Effective electron mass and minimum direct gap of crystals that contain oxygen

Listed are 8 crystals that contain oxygen. For each, effective electron mass and minimum direct gap were calculated with SCAN, using VASP. Structure relaxation was carried out with PBEsol prior to the calculations reported here.

\begin{tabular}{lrr}
\hline
crystal & electron mass (mₑ) & minimum direct gap (eV) \\
\hline
ScAlO3 (R-3) & 3.9 & 5.15 \\
BaCaHf2O6 (Amm2) & 0.6 & 4.45 \\
LaYAl2O6 (I-42m) & 0.6 & 4.22 \\
YNbO4 (P2/c) & 2.1 & 4.15 \\
Y2GaInO6 (P-6m2) & 0.4 & 3.12 \\
Si2GeSnO8 (Pmmm) & 0.3 & 2.95 \\
CaAlPbBiO6 (F-43m) & 0.2 & 0.78 \\
SiGePb2O8 (Pm) & 0.3 & 0.41 \\
\hline
\end{tabular}

Among the crystals listed, minimum direct gap is largest for ScAlO3 and smallest for SiGePb2O8, with 5.15 eV and 0.41 eV respectively. In most cases, the larger the minimum direct gap, the larger the effective electron mass.

BaCaHf2O6 departs from the tendency relative to YNbO4: minimum direct gap 4.45 eV against 4.15 eV, effective electron mass 0.6 mₑ against 2.1 mₑ. Its effective electron mass is thus smaller although its minimum direct gap is larger. With minimum direct gap values of 4.22 eV and 4.15 eV, LaYAl2O6 and YNbO4 are close in minimum direct gap. Their effective electron mass differs clearly: 0.6 mₑ against 2.1 mₑ.